For 18 crystals that contain chlorine, the effective electron mass and volume per atom were calculated with r2SCAN, using VASP 6.6.1. The results are given in the following table.

| crystal | electron mass (mₑ) | volume per atom (Å³) |
|---|---|---|
| K2SnI4BrCl (I4mm) | 0.29 | 39.200 |
| Cs2SnPbBr4Cl2 (I4/mmm) | 0.19 | 38.913 |
| Cs2BrCl (P4/mmm) | 0.34 | 37.967 |
| K3LaCl6 (Fm-3m) | 0.52 | 36.947 |
| Cd4Bi6ICl (C2) | 0.26 | 35.953 |
| Cs2Sn2BrCl5 (I4/mmm) | 0.16 | 35.238 |
| Cs2SnBr4Cl2 (I4/mmm) | 0.47 | 35.176 |
| Cs2SnBr3Cl3 (R-3m) | 0.49 | 34.530 |
| Cs2PbCl6 (Fm-3m) | 0.54 | 32.554 |
| Bi4Se4ICl3 (Pm) | 0.41 | 31.679 |
| ScAg3Cl4F2 (I4/mmm) | 0.59 | 28.103 |
| Na3LiCl4 (P-43m) | 0.50 | 26.645 |
| ZnSiCl6 (P3) | 1.43 | 22.078 |
| Na5Cl4F (I4/mmm) | 0.48 | 21.969 |
| TiZnCl6 (R-3) | 1.63 | 21.891 |
| CsClO3 (R3m) | 1.40 | 19.431 |
| Mg4Cl5F3 (P-43m) | 0.38 | 16.902 |
| Li5Cl2F3 (R-3m) | 0.74 | 11.248 |

The largest volume per atom in the table is that of K2SnI4BrCl, at 39.200 Å³, and the smallest is that of Li5Cl2F3, at 11.248 Å³. A larger effective electron mass mostly goes together with a smaller volume per atom in this table. One departure from this concerns Cs2PbCl6 and Mg4Cl5F3. Although the effective electron mass of Cs2PbCl6 is larger, at 0.54 mₑ against 0.38 mₑ, its volume per atom is larger, at 32.554 Å³ against 16.902 Å³.